Calculated density and mean nearest-neighbour distance of crystals of four elements

The table lists the density and mean nearest-neighbour distance of 15 crystals of four elements, calculated with LDA in GPAW. The mean atomic mass column is derived from the formula, not from the calculations.

| crystal | mean atomic mass (u) | density (g/cm³) | mean nearest-neighbour distance (Å) |
|---|---|---|---|
| KYNb2O6 (I-42m) | 41.0 | 5.71 | 2.0904 |
| WMoTe2S2 (P3m1) | 99.9 | 8.31 | 2.4931 |
| GaIn2AsP2 (Imm2) | 72.7 | 5.06 | 2.4636 |
| TaSn4SeS9 (P3m1) | 68.2 | 5.37 | 2.5382 |
| SnGeSiC (P3m1) | 57.9 | 5.79 | 2.1286 |
| TaNbW2S8 (Cmmm) | 74.8 | 6.69 | 2.3581 |
| BaTi2PbO6 (I4mm) | 53.6 | 7.27 | 2.0331 |
| ZrTiTa2Si4 (Pmm2) | 76.7 | 8.28 | 2.5942 |
| InCdS2Cl (P2/m) | 65.4 | 4.86 | 2.5210 |
| TaCoNiIr (Pmmm) | 122.7 | 16.31 | 2.5780 |
| La2ZnGaAg4 (R-3m) | 105.6 | 8.49 | 2.7493 |
| Cs2Pb2Br3Cl3 (Cm) | 102.6 | 4.71 | 2.9771 |
| Al2Si2TeS (P2/m) | 45.0 | 3.18 | 2.3738 |
| NaAg2Au2P4 (P-3m1) | 84.1 | 7.00 | 2.3835 |
| Zn6Te2SeS3 (P3m1) | 68.6 | 5.27 | 2.3567 |

On the whole, the mean atomic mass tends to be higher where the mean nearest-neighbour distance is larger. Compare TaSn4SeS9 and NaAg2Au2P4: the mean nearest-neighbour distance is larger for TaSn4SeS9 (2.5382 Å as opposed to 2.3835 Å), yet the mean atomic mass of TaSn4SeS9 is lower, at 68.2 u against 84.1 u. Some of the crystals here exist only on paper, and calculations of this sort cannot show which of them can be made.